The table below lists Debye temperature and longitudinal speed of sound for 13 crystals that contain germanium, calculated with LDA in CP2K 2026.2.

| crystal | structure | elastic Debye temperature (K) | longitudinal speed of sound (km/s) |
|---|---|---|---|
| GeSn2Se4 | C2/m | 202.2 | 3.55 |
| Ge2SnSe3 | P3m1 | 269.4 | 3.95 |
| SiGe4Sn3 | P-43m | 307.2 | 4.60 |
| ZnCuAgGeS4 | I-4 | 313.6 | 5.11 |
| SiGe | NiAs type | 332.3 | 5.12 |
| Si2Ge3Pb | Imm2 | 334.6 | 4.82 |
| Ge7TeSe6 | C2/m | 344.1 | 4.74 |
| SiGe2Sn | Pmm2 | 344.9 | 5.04 |
| Si5Ge3 | Amm2 | 424.8 | 6.34 |
| SiGe | Imm2 | 468.8 | 6.44 |
| SiGe | P3m1 | 469.5 | 6.45 |
| TiNiGe | half-Heusler | 507.1 | 6.57 |
| Si3Ge | P2/m | 537.5 | 7.38 |

In most pairs of crystals, the one with the higher longitudinal speed of sound also has the higher Debye temperature. For ZnCuAgGeS4 and Ge7TeSe6 the order is different: ZnCuAgGeS4 has the higher longitudinal speed of sound (5.11 km/s versus 4.74 km/s), while its Debye temperature (313.6 K) is lower than that of Ge7TeSe6 (344.1 K). Si3Ge has the highest Debye temperature here, at 537.5 K, and GeSn2Se4 the lowest, at 202.2 K.